Results for crystals of two elements: basal-plane Drude plasma energy and product of resistivity and mean free path

Listed below are the basal-plane Drude plasma energy and product of resistivity and mean free path of 10 crystals of two elements, as calculated with PBEsol in FLEUR MaX-R8.1. Unlike the other columns, the mean atomic mass is simply worked out from the formula.

\begin{tabular}{lrrr}
\hline
crystal & basal-plane Drude plasma energy (eV) & resistivity × mean free path (×10⁻¹⁶ Ω m²) & mean atomic mass (u) \\
\hline
RhIr (P4/mmm) & 9.949 & 3.66 & 147.56 \\
CoRh (P4/mmm) & 7.874 & 3.74 & 80.92 \\
PtRu (WC type) & 6.874 & 5.09 & 148.07 \\
AuPt (R-3m) & 7.209 & 8.08 & 196.03 \\
AlAg (R-3m) & 8.510 & 8.47 & 67.43 \\
LiAg (P4/mmm) & 7.693 & 9.42 & 57.41 \\
ZnPd (P4/mmm) & 6.214 & 10.99 & 85.90 \\
HfTi (WC type) & 3.918 & 13.02 & 113.18 \\
CaPb (P4/mmm) & 7.240 & 14.13 & 123.64 \\
ZrH2 (I4/mmm) & 3.685 & 19.67 & 31.08 \\
\hline
\end{tabular}

ZrH2 has the largest product of resistivity and mean free path of all entries (19.67 ×10⁻¹⁶ Ω m²), while RhIr has the smallest (3.66 ×10⁻¹⁶ Ω m²). In most cases, the crystal with the larger product of resistivity and mean free path has the lower basal-plane Drude plasma energy. An exception: LiAg has a product of resistivity and mean free path of 9.42 ×10⁻¹⁶ Ω m² and PtRu one of 5.09 ×10⁻¹⁶ Ω m², so the product of resistivity and mean free path of LiAg is larger. Even so, the basal-plane Drude plasma energy of LiAg (7.693 eV) is higher than that of PtRu (6.874 eV).